The following net spin moments per atom of 8 crystals of three elements were calculated with VASP 6.6.1 at the PBE+U level. Mean atomic masses are taken from the formulas, not from the calculations.

```json
[
  {"crystal": "CaMn4O7", "structure": "C2/c", "net moment per atom (μB)": 1.3, "mean atomic mass (u)": 30.99},
  {"crystal": "Al4FeO7", "structure": "Cmcm", "net moment per atom (μB)": 0.3, "mean atomic mass (u)": 22.98},
  {"crystal": "Eu4In12Pd", "structure": "Im-3m", "net moment per atom (μB)": 0.0, "mean atomic mass (u)": 123.06},
  {"crystal": "TaVO5", "structure": "Pnma", "net moment per atom (μB)": 0.0, "mean atomic mass (u)": 44.56},
  {"crystal": "Gd3AlNi8", "structure": "P6_3/mmc", "net moment per atom (μB)": 1.8, "mean atomic mass (u)": 80.69},
  {"crystal": "V2InO4", "structure": "I4_1/amd", "net moment per atom (μB)": 0.0, "mean atomic mass (u)": 40.10},
  {"crystal": "CsVO2", "structure": "Cmce", "net moment per atom (μB)": 0.5, "mean atomic mass (u)": 53.96},
  {"crystal": "Co2SnO5", "structure": "C2/c", "net moment per atom (μB)": 0.0, "mean atomic mass (u)": 39.57}
]
```

In this set, mean atomic masses and net spin moments per atom vary without any clear connection.